The band gaps of 6 crystals that contain aluminium were calculated with TPSS by means of VASP. The values are reported in the table below. The crystal structures had been relaxed beforehand with r2SCAN. Unlike the other quantities, the mean atomic mass follows from the formula and is not a calculated result.

| crystal | structure | mean atomic mass (u) | band gap (eV) |
|---|---|---|---|
| Al5Ga3As8 | Cm | 58.97 | 1.208 |
| Al2AsP | F-43m | 39.96 | 1.492 |
| Al2Ga3Sb5 | C2 | 87.19 | 0.742 |
| AlGa3InSbAs4 | Cm | 77.24 | 0.282 |
| AlIn6As5N2 | Cm | 79.89 | 0.000 |
| HfAl2PbO6 | R32 | 53.56 | 2.455 |

Among the crystals listed, HfAl2PbO6 has the largest band gap, at 2.455 eV, whereas the smallest band gap, 0.000 eV, belongs to AlIn6As5N2. Crystals with a higher mean atomic mass tend to have a smaller band gap. Comparison of Al2Ga3Sb5 with AlGa3InSbAs4 shows a departure from this pattern. The mean atomic mass of Al2Ga3Sb5 is higher (87.19 u compared with 77.24 u), whereas its band gap is larger (0.742 eV compared with 0.282 eV).